# Table of bulk modulus and band gap for crystals of space group Fm-3m

Using the unnamed code, the bulk modulus and band gap of the 10 crystals of space group Fm-3m collected in this table were computed with PBEsol. Unlike the other columns, the mean atomic mass comes from the formula alone, not from the calculations. As is usual for PBEsol, the calculated band gaps tend to be smaller than measured ones.

| crystal | bulk modulus (GPa) | band gap (eV) | mean atomic mass (u) |
|---|---|---|---|
| AlN | 263 | 4.5 | 20 |
| K3GaF6 | 41 | 6.0 | 30 |
| Rb2TiCl6 | 13 | 2.1 | 48 |
| CdS | 84 | 0.1 | 72 |
| GeSe | 67 | 0.3 | 76 |
| K2PtBr6 | 15 | 1.0 | 84 |
| InAs | 71 | 0.0 | 95 |
| AgI | 47 | 0.4 | 117 |
| Nd | 20 | 0.0 | 144 |
| Hf | 108 | 0.0 | 178 |

There is a general tendency for the mean atomic mass to be lower where the band gap is larger. An exception is K2PtBr6: its band gap (1.0 eV) is larger than that of CdS (0.1 eV), yet its mean atomic mass, 84 u, is higher than that of CdS (72 u).